A table of mean nearest-neighbour distance and density for crystals of space group Pm

For this table we took 8 crystals of space group Pm and ran PBE calculations in VASP to get their mean nearest-neighbour distance and density.

| crystal | mean nearest-neighbour distance (Å) | density (g/cm³) |
|---|---|---|
| Ge4Sn2Te4SeS | 2.816 | 5.68 |
| AlInBiAs | 2.635 | 5.68 |
| Zr2TiMoSi4 | 2.535 | 5.63 |
| ZnCd3Se2S2 | 2.514 | 4.93 |
| Ga3AlAs4 | 2.483 | 4.70 |
| Al2GaBAs4 | 2.295 | 4.29 |
| Si7SnC8 | 1.904 | 3.83 |
| Si7Pb | 2.401 | 3.73 |

On the whole, mean nearest-neighbour distance and density moved together here. Where the mean nearest-neighbour distance was larger, the density was mostly higher. One exception was Si7Pb against Al2GaBAs4. Si7Pb had the larger mean nearest-neighbour distance (2.401 Å against 2.295 Å), yet its density was lower, 3.73 g/cm³ against 4.29 g/cm³.